Below, volume per atom, formation energy and effective hole mass for 6 crystals of four elements. All of it was calculated in VASP at the PBEsol+D3(BJ) level.

| crystal | volume per atom (Å³) | formation energy (eV/atom) | hole mass (mₑ) |
|---|---|---|---|
| Mg3ZnSi2O8 (R-3m) | 9.32 | -2.7424 | 1.4 |
| SiGeSn2O8 (Immm) | 10.30 | -2.0494 | 1.3 |
| MgGeAsP (I2_12_12_1) | 22.66 | -0.2172 | 0.2 |
| Al2In4As5P (P3m1) | 25.14 | -0.1868 | 0.1 |
| Cd4TeSe2S (P-42m) | 27.83 | -0.4517 | 0.2 |
| MgCdHgTe3 (P3m1) | 32.82 | -0.3553 | 0.1 |

As the volume per atom goes up, the effective hole mass mostly goes down. Compare Cd4TeSe2S and Al2In4As5P. The volume per atom of Cd4TeSe2S is larger (27.83 Å³ against 25.14 Å³), but its effective hole mass is larger (0.2 mₑ against 0.1 mₑ).

Keep in mind that these calculations say nothing about whether each crystal can be made. Some are known only on paper.